Using VASP with PBEsol, we calculated the entropy at 298 K and elastic constant C13 of 9 crystals that contain barium. The table summarises these values.

| crystal | entropy at 298 K (J/(K·mol of atoms)) | C13 (GPa) |
|---|---|---|
| BaCuSF (P4/nmm) | 35.2 | 54 |
| BaClF (P4/nmm) | 35.6 | 39 |
| BaSi2 (CdI2 type) | 31.9 | 34 |
| BaCd2P2 (P-3m1) | 37.5 | 33 |
| BaS3 (P-42_1m) | 33.4 | 25 |
| BaMg2Sb2 (P-3m1) | 39.0 | 23 |
| Ba2PCl (R-3m) | 42.8 | 21 |
| BaMg2Bi2 (P-3m1) | 43.3 | 21 |
| BaCd (CsCl type) | 56.5 | 11 |

Crystals with a higher elastic constant C13 mostly have a lower entropy at 298 K, although this is a tendency rather than a strict rule. Compare BaCuSF with BaSi2. Although the elastic constant C13 of BaCuSF (54 GPa) is higher than that of BaSi2 (34 GPa), the entropy at 298 K of BaCuSF (35.2 J/(K·mol of atoms)) is higher than that of BaSi2 (31.9 J/(K·mol of atoms)).